Listed below are 11 crystals that contain nitrogen together with their density of states near the Fermi level and Fermi velocity, as calculated in VASP at the revTPSS level. The crystal structures had been relaxed beforehand with a different method, r2SCAN.

```
crystal	structure	DOS within 0.2 eV of the Fermi level (states/eV per atom)	mean Fermi velocity (×10⁵ m/s)
NbN	NiAs type	0.19	4.516
NbN	wurtzite	0.28	3.195
HfTiCN	R3m	0.30	6.662
ZrTiCN	R3m	0.30	6.653
ZrHfN2	R-3m	0.31	8.334
AlGaBiN	Pmm2	0.35	7.459
NbN	Cm	0.36	2.759
NbN	rock salt	0.43	8.892
MoN	WC type	0.55	6.309
Ta2CN	P3m1	0.59	3.615
MoN	rock salt	0.84	5.964
```

The Fermi velocity ranges from 2.759 ×10⁵ m/s for NbN (Cm) up to 8.892 ×10⁵ m/s for NbN (rock salt). Knowing the Fermi velocity of a crystal here tells us little about its density of states near the Fermi level.